A table of elemental crystals and their longitudinal speed of sound and elastic constant C11

For a first look at elemental crystals, the table shows the longitudinal speed of sound and elastic constant C11 of 11 of them, as calculated with rev-vdW-DF2 in VASP.

```
crystal,longitudinal speed of sound (km/s),C11 (GPa)
Au (fcc),3.15,173
Ag (fcc),3.75,127
Be (hcp),13.13,300
Sn (diamond),3.45,57
W (bcc),5.21,544
Ge (diamond),4.77,101
C (P6_3/mmc),18.01,1057
Cu (fcc),4.91,184
Ni (fcc),6.07,285
C (diamond),17.92,1052
Ru (fcc),6.83,492
```

As a general tendency, the longitudinal speed of sound is higher where the elastic constant C11 is higher. Au and Ge go against this. With 173 GPa, Au has the higher elastic constant C11 (for Ge it is 101 GPa), but the longitudinal speed of sound of Au, 3.15 km/s, is lower than that of Ge, 4.77 km/s. Of all the crystals in the table, C (P6_3/mmc) has the highest elastic constant C11, 1057 GPa, and Sn has the lowest, 57 GPa.